# The change in volume per atom, distance to the site's neighbours, density of states near the Fermi level and substitution energy of sulfur-doped crystals that contain selenium

I ran PBE+D3(BJ) calculations in VASP for 8 sulfur-doped crystals that contain selenium, and the table below gives the change in volume per atom, distance to the site's neighbours, density of states near the Fermi level and substitution energy that came out of them.

```
crystal     crystal structure                     defect  change in volume (%)  mean distance to neighbours (Å)  DOS within 0.4 eV of the Fermi level (states/eV per atom)  substitution energy (eV)
HfSnSe4                  P2/m  S-doped, cell of 24 atoms                -0.621                            2.588                                                      0.216                      -0.4
HfTeSe                   P3m1  S-doped, cell of 27 atoms                -0.459                            2.529                                                      0.219                      -0.5
Hf3Te2Se4               P-3m1  S-doped, cell of 36 atoms                -0.793                            2.510                                                      0.175                      -1.3
TiPtSe4                 P-3m1  S-doped, cell of 24 atoms                -0.584                            2.439                                                      0.317                      -0.4
Ta2W2TeSe7               P3m1  S-doped, cell of 36 atoms                -0.384                            2.428                                                      0.372                      -0.5
PtSe2               CdI2 type  S-doped, cell of 27 atoms                -0.569                            2.422                                                      0.256                      -0.1
TiMoSe4                 P-6m2  S-doped, cell of 24 atoms                -0.681                            2.416                                                      0.279                      -0.4
Ti3Te4Se2                P3m1  S-doped, cell of 36 atoms                -0.328                            2.404                                                      0.465                      -0.4
```

Of all the crystals in the table, S-doped HfSnSe4 has the largest distance to the site's neighbours, at 2.588 Å, while S-doped Ti3Te4Se2 has the smallest, at 2.404 Å. The distance to the site's neighbours tends to move opposite to the density of states near the Fermi level, in the sense that crystals whose density of states near the Fermi level is higher mostly have a smaller distance to the site's neighbours. An example that does not follow the pattern is S-doped TiPtSe4, whose density of states near the Fermi level of 0.317 states/eV per atom exceeds the 0.256 states/eV per atom of S-doped PtSe2, while the distance to the site's neighbours of S-doped TiPtSe4 (2.439 Å) is larger than that of S-doped PtSe2 (2.422 Å). Averaged over the 3 crystals that contain hafnium, the distance to the site's neighbours is 2.542 Å, compared with 2.422 Å for the rest.

All defects here are neutral, with energies given for atoms exchanged with the pure elements.